**Volume per atom and density of crystals that contain bismuth**

For 10 crystals that contain bismuth, we calculated the volume per atom and density with PBE in VASP, and the results are collected in the table below. Unlike the other columns, the mean atomic mass is obtained from the formula rather than from the calculations.

| crystal | structure | volume per atom (Å³) | density (g/cm³) | mean atomic mass (u) |
|---|---|---|---|---|
| LiTi2BiO6 | Pmm2 | 13.8 | 4.92 | 40.76 |
| Al4Bi2AsP | Pm | 27.3 | 4.81 | 78.97 |
| Sc2InBi3 | P-6m2 | 29.7 | 7.74 | 138.61 |
| Sr2Pd4BiAs2P | P4mm | 21.4 | 7.69 | 99.07 |
| GaNi2Bi | Pmn2_1 | 16.3 | 10.07 | 99.02 |
| Al3BiAs2O12 | C2 | 15.3 | 3.81 | 35.10 |
| Co3Bi2P2 | C2/m | 17.7 | 8.82 | 93.82 |
| Al2Ga3BiAs4 | R3m | 25.4 | 5.04 | 77.18 |
| Ca3TaBiO7 | I4mm | 17.5 | 4.93 | 51.85 |
| SrCaMn2Bi4 | P4mm | 28.9 | 7.71 | 134.19 |

Sc2InBi3 shows the largest volume per atom in the set, 29.7 Å³, and LiTi2BiO6 the smallest, 13.8 Å³. There is a clear tendency for the volume per atom to be larger in crystals whose mean atomic mass is higher. One departure from this trend involves GaNi2Bi and Al2Ga3BiAs4: although the mean atomic mass of GaNi2Bi is higher (99.02 u versus 77.18 u), its volume per atom, 16.3 Å³, is smaller than that of Al2Ga3BiAs4, 25.4 Å³. In Sr2Pd4BiAs2P and Al4Bi2AsP we find one more exception: Sr2Pd4BiAs2P has the higher mean atomic mass (99.07 u vs. 78.97 u), while its volume per atom is smaller (21.4 Å³ vs. 27.3 Å³). Of the crystals in the table, 3 contain oxygen. Their mean volume per atom is 15.5 Å³, whereas that of the others is 23.8 Å³.